Below are the mean nearest-neighbour distance, electron affinity and band gap for 7 sheets that contain sulfur. I computed every value with PBEsol in VASP.

| crystal | mean nearest-neighbour distance (Å) | electron affinity (eV) | band gap (eV) |
|---|---|---|---|
| PbSO4 | 1.6466 | 3.3 | 3.92 |
| GeSn2S3 | 2.4823 | 3.2 | 1.35 |
| Sn3Te2S4 | 2.6355 | 5.2 | 0.74 |
| ZrHfSnSeS5 | 2.5315 | 5.5 | 0.74 |
| ZrHfTiSnS8 | 2.4809 | 5.6 | 0.66 |
| Hf3TeSe2S3 | 2.5841 | 5.1 | 0.44 |
| ZrSnSe2S2 | 2.6062 | 6.2 | 0.00 |

Where the band gap is larger, the electron affinity is usually smaller. The rule is not strict. Compare ZrHfSnSeS5 and Hf3TeSe2S3. The band gap of ZrHfSnSeS5 is larger (0.74 eV against 0.44 eV), and still its electron affinity is larger (5.5 eV against 5.1 eV). Of all rows, ZrSnSe2S2 shows the largest electron affinity, at 6.2 eV. The smallest electron affinity belongs to GeSn2S3, at 3.2 eV. Averaged over the 3 crystals that contain zirconium, the electron affinity is 5.8 eV. For the rest it is 4.2 eV.